Calculated minimum direct gap, volume per atom and formation energy of crystals of space group Pmm2

In the following table I have gathered the minimum direct gap, volume per atom and formation energy of 11 crystals of space group Pmm2, which were obtained from PBEsol calculations carried out in CP2K. The mean atomic mass in the table is not a result of the calculations, since it follows directly from the chemical formula.

| crystal | minimum direct gap (eV) | volume per atom (Å³) | mean atomic mass (u) | formation energy (eV/atom) |
|---|---|---|---|---|
| BaHf2PbO6 | 3.712 | 14.19 | 79.75 | −3.1192 |
| Ba2ZrTiO6 | 2.678 | 14.02 | 50.97 | −3.2995 |
| ZrHf2SnO8 | 2.368 | 11.17 | 57.91 | −3.0729 |
| ZrTi2Pb3O9 | 2.251 | 13.48 | 63.50 | −2.4544 |
| ZrTiGe2O6 | 2.139 | 13.23 | 38.03 | −2.3042 |
| ZrHf2SiO8 | 1.751 | 10.41 | 50.36 | −3.1315 |
| CsScTeSe | 1.524 | 42.76 | 96.11 | −1.1506 |
| ZrHf2GeO8 | 1.096 | 10.74 | 54.07 | −3.0199 |
| BaSn2PbO6 | 1.040 | 14.43 | 67.79 | −1.7702 |
| Ti2PdPtSiGe | 0.902 | 17.00 | 82.99 | −0.8212 |
| TiWO5 | 0.554 | 12.99 | 44.53 | −2.5291 |

The volume per atom ranges from 10.41 Å³ for ZrHf2SiO8, which has the smallest volume per atom, up to 42.76 Å³ for CsScTeSe, which has the largest volume per atom. The volume per atom and the mean atomic mass appear to be linked, since a larger volume per atom generally comes with a higher mean atomic mass in this set. ZrTiGe2O6 does not follow this trend, however: its volume per atom is larger than that of ZrHf2GeO8 (13.23 Å³ against 10.74 Å³), yet its mean atomic mass, 38.03 u, is lower than the 54.07 u of ZrHf2GeO8. A useful comparison is between BaHf2PbO6 and Ba2ZrTiO6: their volume per atom is very similar at 14.19 Å³ and 14.02 Å³, while their mean atomic mass is clearly different at 79.75 u and 50.97 u.